For 12 crystals that contain oxygen, the Debye temperature and band gap were calculated with PBEsol in VASP 6.6.1 and collected in the table below. The mean atomic mass was not a calculated result. It followed directly from the chemical formula.

| crystal | structure | elastic Debye temperature (K) | mean atomic mass (u) | band gap (eV) |
|---|---|---|---|---|
| Ba2AuClO2 | R-3m | 176 | 90 | 2.3 |
| BaSr2CaSb2O | I4mm | 235 | 87 | 0.8 |
| CeO | rock salt | 427 | 78 | 0.0 |
| HfO2 | fluorite | 502 | 70 | 3.7 |
| WSO2 | P4/mmm | 505 | 62 | 0.0 |
| CeSnO4 | R-3m | 433 | 54 | 1.7 |
| YInO3 | R3c | 426 | 50 | 2.7 |
| HfSiGeSnO8 | Pm | 625 | 44 | 2.0 |
| Zr2GeSnO8 | Cmm2 | 595 | 42 | 2.5 |
| Rb3VO8 | I-42m | 265 | 36 | 1.1 |
| K2TiO3 | Immm | 520 | 29 | 0.9 |
| GeC3O8 | C2 | 724 | 20 | 4.2 |

A higher Debye temperature mostly went together with a lower mean atomic mass. An exception was WSO2: its Debye temperature of 505 K was higher than the 265 K of Rb3VO8, yet its mean atomic mass, 62 u, was higher than that of Rb3VO8, 36 u. Another exception was found for HfO2 and YInO3. Although HfO2 had the higher Debye temperature, at 502 K compared with 426 K for YInO3, its mean atomic mass (70 u) was higher than that of YInO3 (50 u). GeC3O8 showed the highest Debye temperature in the table (724 K), while the lowest Debye temperature, 176 K, was found for Ba2AuClO2. Taken separately, the 3 crystals that contain germanium averaged 648 K in Debye temperature, while the others averaged 388 K.